### Calculated formation energy, degree of spin polarisation near the Fermi level and density of states near the Fermi level of crystals of space group Imm2

The table below lists the formation energy, degree of spin polarisation near the Fermi level and density of states near the Fermi level of 10 crystals of space group Imm2, calculated with PBEsol in Quantum ESPRESSO 7.5.

```
crystal,formation energy (eV/atom),degree of spin polarisation (%),DOS within 0.2 eV of the Fermi level (states/eV per atom)
Co2NiCu,0.0972,70.95,1.1
TaCo2Ru2W,0.0172,5.23,1.4
FeNiPt,-0.1588,44.21,0.8
Fe3CoNi3,0.0021,64.86,1.0
V4Mn4N,-0.3283,7.86,1.0
FeCoPd,0.0536,73.58,1.1
CoNiCu,0.0892,72.77,1.1
ZrNbVN3,-1.4058,19.75,0.5
MnPtTe2,-0.0910,7.52,0.6
FeNiPd,-0.0464,58.27,0.7
```

Of the crystals listed, TaCo2Ru2W has the highest density of states near the Fermi level, at 1.4 states/eV per atom, while ZrNbVN3 has the lowest, at 0.5 states/eV per atom. Crystals with a higher formation energy tend to have a higher density of states near the Fermi level as well, although the trend is not strict. An exception is FeNiPd: its formation energy (-0.0464 eV/atom) is higher than that of V4Mn4N (-0.3283 eV/atom), yet its density of states near the Fermi level (0.7 states/eV per atom) is lower than that of V4Mn4N (1.0 states/eV per atom). For the 5 crystals that contain cobalt, the density of states near the Fermi level averages 1.1 states/eV per atom. The remaining crystals average 0.7 states/eV per atom.